Crystals of four elements: elastic constant C33, elastic constant C12 and formation energy

Listed here are 11 crystals of four elements with their elastic constant C33, elastic constant C12 and formation energy, all calculated at the PBE level using SIESTA.

```
crystal,structure,C33 (GPa),C12 (GPa),formation energy (eV/atom)
Cs4In3TlI8,P-3m1,20,10.47,-1.309
AlGa2SbN2,P3m1,21,81.86,-0.556
Cs3Rb2I3Br2,I4/mmm,32,15.09,-2.017
ZnSnTeSe,P3m1,35,25.81,-0.313
Li2MgC2O6,R-3,105,19.14,-1.970
Zn3HgSeS3,P3m1,113,45.35,-0.640
KLi2AuO2,I4mm,120,37.74,-1.325
Na2MoSnO6,R-3,205,81.79,-1.795
NaLiTa2O4,P-3m1,236,103.92,-2.337
Hf2TiCN2,P-3m1,466,133.85,-1.625
WMoCO,P3m1,580,150.33,-0.327
```

The elastic constant C33 generally follows the elastic constant C12: where one is higher, the other is usually higher. One exception is AlGa2SbN2, whose elastic constant C12 of 81.86 GPa is higher than the 19.14 GPa of Li2MgC2O6, whilst its elastic constant C33, 21 GPa, is lower than 105 GPa. The elastic constant C33 ranges from 20 GPa for Cs4In3TlI8 to 580 GPa for WMoCO. The mean elastic constant C33 is 384 GPa for the 3 crystals that contain carbon and 98 GPa for the others.